# Density of states near the Fermi level and change in volume per atom of point defects in crystals that contain indium, calculated

This memo covers 10 point defects in crystals that contain indium. For each, density of states near the Fermi level and change in volume per atom were calculated with PBEsol, using GPAW 26.7.0.

| crystal | crystal structure | defect | DOS within 0.4 eV of the Fermi level (states/eV per atom) | change in volume (%) |
|---|---|---|---|---|
| In3AsP2 | P-3m1 | 16.7% Cd | 0.46 | -0.87 |
| InBi | P4/nmm | 12.5% Sn | 0.39 | -1.77 |
| BaIn2AgIr | I4mm | Zn-doped, cell of 25 atoms | 0.61 | -0.40 |
| InHg | R-3m | 12.5% Si, +2.4% biaxial strain in the (0001) plane | 0.42 | -2.90 |
| InAuTe2 | R3m | 25% Si | 0.28 | -1.96 |
| GaInSe2 | P4/mmm | 12.5% Si | 0.37 | 0.18 |
| Al3InC3 | P-6m2 | Sn-doped, cell of 28 atoms | 0.27 | -0.15 |
| In2AsN | P3m1 | 25% Cd | 0.23 | -3.06 |
| Mg2In | P-62m | 16.7% Au | 0.36 | -4.02 |
| Li2InAg | F-43m | Cu-doped, cell of 32 atoms | 0.33 | -1.36 |

GaInSe2 with 12.5% Si has the largest change in volume per atom in the table, at 0.18 %. Mg2In with 16.7% Au has the smallest, at -4.02 %. In this table the change in volume per atom and the density of states near the Fermi level show no clear relation.